### Maximum atomic spin moment and gap between filled and empty levels of point defects in crystals that contain oxygen

Using HSE06+D3(BJ) in VASP, we computed the maximum atomic spin moment and gap between filled and empty levels of 7 point defects in crystals that contain oxygen. The table summarizes what came out. Structural relaxation was done separately, with r2SCAN, ahead of the calculations reported here.

| crystal | crystal structure | defect | max. spin moment of an atom (μB) | gap between filled and empty levels (eV) |
|---|---|---|---|---|
| Mg6ZnCdO8 | P2/m | Mg vacancy (site 4 of 4), cell of 31 atoms | 0.268 | 0.0 |
| MgZnSiO4 | Imma | In-doped, cell of 56 atoms | 0.068 | 0.0 |
| MgZnO2 | P4/mmm | Zn vacancy, cell of 31 atoms | 0.140 | 0.0 |
| CaHClO | P6_3mc | 12.5% P | 0.361 | 1.2 |
| CdH2O2 | – | N-doped, sheet, cell of 35 atoms | 0.545 | 1.6 |
| InHO2 | Pmn2_1 | F interstitial, cell of 33 atoms | 0.337 | 1.7 |
| Na3BiO4 | P2/c | Na vacancy (site 3 of 3), cell of 31 atoms | 0.445 | 2.0 |

Of the crystals listed, N-doped CdH2O2 has the largest maximum atomic spin moment (0.545 μB) and In-doped MgZnSiO4 has the smallest maximum atomic spin moment (0.068 μB). In most rows, a larger gap between filled and empty levels is paired with a larger maximum atomic spin moment. Treat this as a tendency, not a rule. When the F interstitial in InHO2 and CaHClO with 12.5% P are compared, the tendency is reversed: the F interstitial in InHO2 has the larger gap between filled and empty levels, 1.7 eV against 1.2 eV, yet its maximum atomic spin moment is smaller, 0.337 μB against 0.361 μB. For the 3 crystals that contain zinc, the mean maximum atomic spin moment comes to 0.159 μB. For all others it comes to 0.422 μB.